For 13 crystals that contain aluminium, the mean nearest-neighbour distance, density and band gap were calculated with r2SCAN+rVV10 using VASP. The values are given below. The mean atomic mass in the table is not a result of the calculations but follows directly from the formula.

```
crystal        structure  mean atomic mass (u)  mean nearest-neighbour distance (Å)  density (g/cm³)  band gap (eV)
AlP          zinc blende                    29                                2.366            2.361           1.86
Al2B4As3N3          Amm2                    30                                1.697            3.317           0.81
Al2Ge2S5           P-3m1                    40                                2.500            3.531           0.00
AlB5As2N4           P3m1                    24                                1.762            3.624           0.00
ScAl3N4            Pm-3m                    23                                2.093            4.120           2.56
AlBAs2              Amm2                    47                                2.160            4.271           0.00
NbAlAs2Cl2          P2/m                    57                                2.532            4.503           0.00
Al3B5As8              Pm                    46                                2.069            4.523           0.00
ScHfAl            P4/nmm                    83                                2.934            6.347           0.00
AlGaBi2            P-4m2                   129                                2.749            6.665           0.00
La2AlGaO6            R-3                    47                                2.017            6.938           4.73
TiAl2W            P4/mmm                    71                                2.749            7.636           0.00
AlPd3Bi2Cl2        I-4m2                   104                                2.698            7.957           0.00
```

The lowest density is obtained for AlP (2.361 g/cm³) and the highest density for AlPd3Bi2Cl2 (7.957 g/cm³). A higher density mostly goes together with a higher mean atomic mass in this table.

A counterexample is given by ScAl3N4 and Al2B4As3N3. Although ScAl3N4 has the higher density (4.120 g/cm³ against 3.317 g/cm³), a lower mean atomic mass is obtained for it (23 u against 30 u). Al2B4As3N3 is the less dense of the two even though its atoms are heavier. This is explained by the room they take up: the volume per atom is 15.19 Å³ for Al2B4As3N3 against 9.16 Å³ for ScAl3N4. Since density is mean atomic mass divided by volume per atom, the larger volume more than offsets the heavier atoms. Likewise, for La2AlGaO6 and ScHfAl the density is higher for La2AlGaO6 (6.938 g/cm³ against 6.347 g/cm³), while the mean atomic mass of La2AlGaO6 is lower (47 u against 83 u). Although the atoms of ScHfAl are heavier than those of La2AlGaO6, ScHfAl has the lower density. The reason is the volume per atom, which is 21.84 Å³ for ScHfAl and 11.26 Å³ for La2AlGaO6, and density is mean atomic mass divided by that volume. A mean density of 3.687 g/cm³ is obtained for the 3 crystals that contain nitrogen, compared with 5.473 g/cm³ for the others. Whether each of these crystals can be made is not settled by calculations like these, and some exist only on paper.